Minimum direct gap and ionisation energy for a set of films with (010) faces

This table holds the minimum direct gap and ionisation energy of 8 films with (010) faces. All values were computed in GPAW at the PBEsol level. Before these calculations, the structures had been relaxed with HSE06.

```
crystal          crystal structure    film  minimum direct gap (eV)  ionisation energy (eV)
Ba2SrS3(010)                  Immm   9.3 Å                     2.10                   4.361
NbAlO4(010)               P2_12_12   9.9 Å                     2.19                   6.571
Ga2In2Te5S(010)                 Cm   4.2 Å                     1.28                   5.361
BaMgF4(010)                 Cmc2_1  21.9 Å                     6.44                   7.941
Sr2MgSb2(010)               Cmc2_1   8.8 Å                     0.87                   3.146
GaHO2(010)                    Pnma   5.9 Å                     2.96                   7.366
TaGaO4(010)                   P2/c  16.7 Å                     3.10                   7.548
Al4GaAsP4(010)                  Cm   7.8 Å                     1.49                   5.526
```

The minimum direct gap ranges from 0.87 eV for Sr2MgSb2(010) up to 6.44 eV for BaMgF4(010). The ionisation energy and the minimum direct gap tend to go together. A higher ionisation energy usually comes with a larger minimum direct gap. Ga2In2Te5S(010) and Ba2SrS3(010) go the other way. Although the ionisation energy of Ga2In2Te5S(010) is higher (5.361 eV versus 4.361 eV), its minimum direct gap of 1.28 eV is smaller than the 2.10 eV found for Ba2SrS3(010).